Here I have collected density, net spin moment per atom and mean nearest-neighbour distance for 8 crystals of space group P-3m1 that contain cobalt. All values were calculated with PBE, using VASP.

```
crystal,density (g/cm³),net moment per atom (μB),mean nearest-neighbour distance (Å)
CoAg,9.567,0.836,2.56
Co6AgIr,11.083,1.341,2.48
TiAl3Co2,4.951,0.179,2.53
CoIr,16.014,0.872,2.55
MnTl2CoCl6,4.640,0.785,2.65
In2Co3,8.390,0.770,2.52
Na2FeCoO4,4.521,0.606,2.10
FeCo5,8.801,1.782,2.48
```

There is a tendency for density and net spin moment per atom to go up together, with some exceptions. The tendency does not hold for CoIr and FeCo5. Although CoIr has the higher density, 16.014 g/cm³ compared with 8.801 g/cm³, its net spin moment per atom of 0.872 μB is smaller than the 1.782 μB of FeCo5. The largest net spin moment per atom in the table belongs to FeCo5 (1.782 μB), the smallest to TiAl3Co2 (0.179 μB).